### Crystals of space group I4/mmm that contain oxygen: effective electron mass, band gap and mean nearest-neighbour distance

Below are effective electron mass, band gap and mean nearest-neighbour distance for 8 crystals of space group I4/mmm that contain oxygen. The values were computed with PBE, using CP2K.

\begin{tabular}{lrrr}
\hline
crystal & electron mass (mₑ) & band gap (eV) & mean nearest-neighbour distance (Å) \\
\hline
Sr4Sb2O & 0.20 & 1.006 & 2.8826 \\
KCuO & 0.59 & 1.319 & 2.1500 \\
SrLi2Nb2O7 & 0.41 & 1.497 & 2.0542 \\
KLiO & 0.50 & 1.571 & 2.1123 \\
Na2HgO2 & 0.53 & 1.660 & 2.1539 \\
Zr2Pb3O7 & 0.41 & 2.035 & 2.2155 \\
BaO2 & 0.56 & 2.291 & 1.9310 \\
Ba4Hf2TiSnO12 & 0.65 & 2.657 & 2.2264 \\
\hline
\end{tabular}

The largest mean nearest-neighbour distance belongs to Sr4Sb2O, at 2.8826 Å. The smallest belongs to BaO2, at 1.9310 Å. For these crystals, mean nearest-neighbour distance and effective electron mass are not related in any evident way.

Measured band gaps are usually larger than those from PBE.